Calculated volume per atom and c-axis lattice thermal conductivity at 300 K for crystals of three elements

Here are volume per atom and c-axis lattice thermal conductivity at 300 K for 9 crystals of three elements. None of these are measured. They were calculated with r2SCAN in the unnamed code. The mean atomic mass does not depend on the method. It follows from the formula.

| crystal | structure | mean atomic mass (u) | volume per atom (Å³) | c-axis lattice thermal conductivity at 300 K (W/(m K)) |
|---|---|---|---|---|
| Cd3HgTe4 | P3m1 | 131 | 35.3 | 1.64 |
| Cd3HgSe4 | P3m1 | 107 | 29.0 | 1.38 |
| Cd3HgS4 | P3m1 | 83 | 25.6 | 1.81 |
| BiVO4 | I4_1/amd | 54 | 14.3 | 2.50 |
| ZnCdO2 | P3m1 | 52 | 13.9 | 2.82 |
| Al2In3N5 | R3m | 47 | 13.5 | 22.50 |
| Zn8SO7 | P3m1 | 42 | 12.6 | 20.19 |
| GaAl3N4 | P6_3mc | 26 | 10.6 | 129.45 |
| AlInO3 | R32 | 38 | 10.5 | 8.47 |

As a rule, a higher c-axis lattice thermal conductivity at 300 K comes with a lower mean atomic mass. The rule is not strict. Compare Al2In3N5 with AlInO3. Al2In3N5 has the higher c-axis lattice thermal conductivity at 300 K: 22.50 W/(m K) against 8.47 W/(m K). Its mean atomic mass is higher, though: 47 u against 38 u. Consider Cd3HgS4 1.81 W/(m K), Cd3HgSe4 1.38 W/(m K), Cd3HgTe4 1.64 W/(m K). Here the c-axis lattice thermal conductivity at 300 K changes direction along the group. The highest c-axis lattice thermal conductivity at 300 K in the table belongs to GaAl3N4. The lowest belongs to Cd3HgSe4. Consider the 3 crystals that contain aluminium. On average their c-axis lattice thermal conductivity at 300 K is 53.47 W/(m K). The remaining crystals average 5.06 W/(m K).